### Results for crystals that contain arsenic: mean nearest-neighbour distance and density

The table lists mean nearest-neighbour distance and density for 12 crystals that contain arsenic, calculated with PET-OMAD-S in UPET 0.3.1.

```
crystal              mean nearest-neighbour distance (Å)  density (g/cm³)
Mg6As3P (R-3m)                                     2.613             2.92
LuWAs3 (R-3c)                                      2.568             9.47
Al5In3Sb4As2P2 (Cm)                                2.516             4.54
Hf3AsPS3 (P-6)                                     2.542             7.95
CoAsO3 (P4mm)                                      1.879             5.81
AlIn5Sb4As2 (Pm)                                   2.668             5.45
Al2Ga4AsP2N3 (C2)                                  2.067             4.64
Al2AsN (P4/mmm)                                    2.361             4.35
Ca3SbAs (Pm-3m)                                    2.936             3.30
GaAlAs2 (Pmn2_1)                                   2.453             4.48
Al3As2P (Cc)                                       2.400             3.29
Ta2Nb2AsP3 (C2)                                    2.520             9.32
```

Sorted by density, the crystals show no clear pattern in mean nearest-neighbour distance.